## Crystals of space group Amm2: band gaps

I calculated the band gaps of 8 crystals of space group Amm2 with PBE0@PBE in GPAW, and the table below lists the results. The crystal structures were relaxed beforehand with PBE, not with the method used here. Mean atomic masses follow from the formulas and are given here only for comparison.

```
crystal     mean atomic mass (u)  band gap (eV)
KTaO3                         54          4.663
Zr3HfO8                       48          6.865
Zr3HfS8                       59          2.555
AlGa3AsP3                     50          2.706
MgCd2HgTe4                   120          1.703
MgZn2CdO4                     41          2.967
Ga4AsP3                       56          2.672
Zr3HfSe8                      90          1.877
```

On the whole, the band gap is smaller where the mean atomic mass is higher. Compare KTaO3 with AlGa3AsP3: the first has the higher mean atomic mass (54 u against 50 u) and still the larger band gap (4.663 eV against 2.706 eV).